Here we consider 9 crystals that contain selenium and report their band gaps, which were calculated at the PBE0 level with VASP. The crystal structures entering these calculations had been relaxed with r2SCAN+D3(BJ) in a prior step. Note that the mean atomic mass is determined by the composition, not by the calculations.

```json
[
  {"crystal": "BiSe", "structure": "P-3m1", "mean atomic mass (u)": 143.98, "band gap (eV)": 0.8},
  {"crystal": "WMoTeSe2S", "structure": "Pm", "mean atomic mass (u)": 99.57, "band gap (eV)": 1.9},
  {"crystal": "WMoSe2S2", "structure": "P-6m2", "mean atomic mass (u)": 83.64, "band gap (eV)": 1.6},
  {"crystal": "WMoSe2S2", "structure": "Pm", "mean atomic mass (u)": 83.64, "band gap (eV)": 2.2},
  {"crystal": "Mo4Se7S", "structure": "Pm", "mean atomic mass (u)": 80.72, "band gap (eV)": 2.0},
  {"crystal": "ScInSe3", "structure": "P3m1", "mean atomic mass (u)": 79.34, "band gap (eV)": 2.5},
  {"crystal": "Ti2Sn3Se5S5", "structure": "Cm", "mean atomic mass (u)": 67.13, "band gap (eV)": 1.5},
  {"crystal": "MgTiSe3", "structure": "P4mm", "mean atomic mass (u)": 61.82, "band gap (eV)": 2.4},
  {"crystal": "CuSe2O5", "structure": "C2/c", "mean atomic mass (u)": 37.69, "band gap (eV)": 3.8}
]
```

At one end of the range stands CuSe2O5, with a band gap of 3.8 eV, and at the other BiSe, with 0.8 eV. Crystals with a larger band gap tend to have a lower mean atomic mass. An example of an exception is provided by WMoSe2S2 (Pm) and Ti2Sn3Se5S5. The band gap is larger for WMoSe2S2 (Pm) (2.2 eV) than for Ti2Sn3Se5S5 (1.5 eV), but the mean atomic mass is higher for WMoSe2S2 (Pm), at 83.64 u against 67.13 u.